# Calculated volume per atom, net spin moment per atom and degree of spin polarisation near the Fermi level of crystals of the Cu3Au type

The table below gives the volume per atom, net spin moment per atom and degree of spin polarisation near the Fermi level of 8 crystals of the Cu3Au type, all calculated with r2SCAN+rVV10 in VASP.

```
crystal	volume per atom (Å³)	net moment per atom (μB)	degree of spin polarisation (%)
VPt3	14.742	0.3	64
ZnNi3	10.948	0.4	58
ErTl3	26.197	0.7	78
Mn3Si	11.899	1.8	50
MnCo3	11.596	2.2	60
Fe3Pt	13.020	2.3	75
Mn3Pb	17.890	3.0	69
MnFe3	12.650	3.0	54
```

Of all the crystals here, ErTl3 has the largest volume per atom (26.197 Å³) and ZnNi3 the smallest (10.948 Å³). Broadly, the higher the degree of spin polarisation near the Fermi level, the larger the volume per atom, though the rule is not strict. There are exceptions, such as ZnNi3 compared with Mn3Si. The degree of spin polarisation near the Fermi level is higher for ZnNi3, at 58 % rather than 50 %, and yet the volume per atom is smaller, at 10.948 Å³ rather than 11.899 Å³.